The following table contains calculated values: the distance to the site's neighbours and change in volume per atom of 13 phosphorus-doped crystals, obtained with GFN1-xTB in tblite.

| crystal | crystal structure | defect | mean distance to neighbours (Å) | change in volume (%) |
|---|---|---|---|---|
| Si4SnC5 | P3m1 | P-doped, cell of 30 atoms | 2.203 | 4.5 |
| Ti2N | I4_1/amd | P-doped, cell of 30 atoms | 2.370 | 4.0 |
| GeSn | wurtzite | P-doped, cell of 48 atoms | 2.604 | -0.1 |
| SiSn7 | P-43m | P-doped, cell of 32 atoms | 2.609 | -0.2 |
| Si2Ge3Sn | I-4m2 | P-doped, +1% biaxial strain in the (001) plane, cell of 30 atoms | 2.475 | -0.4 |
| Si2Ge7Sn | R3m | P-doped, cell of 30 atoms | 2.515 | -0.6 |
| Si5Sn3 | R3m | P-doped, +1.6% biaxial strain in the (0001) plane, cell of 32 atoms | 2.451 | -0.6 |
| SiGe2Sn | P-4m2 | P-doped, cell of 32 atoms | 2.481 | -0.7 |
| SiGe6C | P3m1 | P-doped, cell of 32 atoms | 2.402 | -1.0 |
| BeTe | zinc blende | P-doped, cell of 54 atoms | 2.212 | -1.3 |
| Si4Ge3Sn | P3m1 | P-doped, cell of 32 atoms | 2.472 | -1.3 |
| NbW2MoS8 | P-6m2 | P-doped, cell of 36 atoms | 2.526 | -1.5 |
| WMoS4 | P-6m2 | P-doped, cell of 24 atoms | 2.460 | -1.6 |

For this set, the distance to the site's neighbours and the change in volume per atom appear to be unrelated. P-doped Si4SnC5 shows the largest change in volume per atom in the table (4.5 %), while the smallest belongs to P-doped WMoS4 (-1.6 %). With distance to the site's neighbours values of 2.203 Å and 2.212 Å, P-doped Si4SnC5 and P-doped BeTe are close in this respect. Their changes in volume per atom, 4.5 % and -1.3 %, are not.